Table of calculated elastic constant C44, elastic constant C12, shear modulus and mean nearest-neighbour distance for crystals of space group P6/mmm

Listed below are the elastic constant C44, elastic constant C12, shear modulus and mean nearest-neighbour distance of 15 crystals of space group P6/mmm, as calculated with PET-OMAD-S using UPET 0.3.1.

| crystal | C44 (GPa) | C12 (GPa) | shear modulus (GPa) | mean nearest-neighbour distance (Å) |
|---|---|---|---|---|
| YZr3B8 | 208.41 | 53 | 194 | 2.0578 |
| ZrHfBe10 | 147.38 | 86 | 101 | 2.2306 |
| ZrBe5 | 145.63 | 87 | 98 | 2.2398 |
| ScBe5 | 131.58 | 57 | 97 | 2.2515 |
| YCo3B2 | 127.26 | 99 | 110 | 2.1944 |
| LuYCo6B4 | 121.44 | 107 | 113 | 2.1816 |
| Mg3ScB8 | 89.41 | 67 | 137 | 2.0066 |
| CaPd5 | 58.68 | 88 | 60 | 2.7092 |
| YZn5 | 58.32 | 56 | 50 | 2.6286 |
| ReMoO6 | 55.64 | 89 | 109 | 1.8750 |
| HfAl3B8 | 54.06 | 122 | 117 | 1.9521 |
| BaLaSi4 | 50.52 | 59 | 29 | 2.6955 |
| LaGa2 | 42.88 | 45 | 40 | 2.7424 |
| BaLaAl2Si2 | 33.92 | 44 | 31 | 2.7964 |
| KYAu10 | 23.87 | 86 | 32 | 2.8400 |

Where the mean nearest-neighbour distance is larger, the shear modulus is mostly lower. This trend is not followed by YZr3B8 and ReMoO6. For YZr3B8, the mean nearest-neighbour distance is 2.0578 Å and the shear modulus is 194 GPa, while for ReMoO6 they are 1.8750 Å and 109 GPa. Thus the mean nearest-neighbour distance of YZr3B8 is larger, but its shear modulus is higher. A further exception is found for LaGa2 and BaLaSi4: LaGa2 has the larger mean nearest-neighbour distance of the two (2.7424 Å against 2.6955 Å), yet its shear modulus (40 GPa) is higher than that of BaLaSi4 (29 GPa). A mean shear modulus of 134 GPa is obtained for the 5 crystals that contain boron, compared with 65 GPa for the rest. With 194 GPa, YZr3B8 has the highest shear modulus of all crystals in the table, whereas the shear modulus of BaLaSi4 is lowest, at 29 GPa.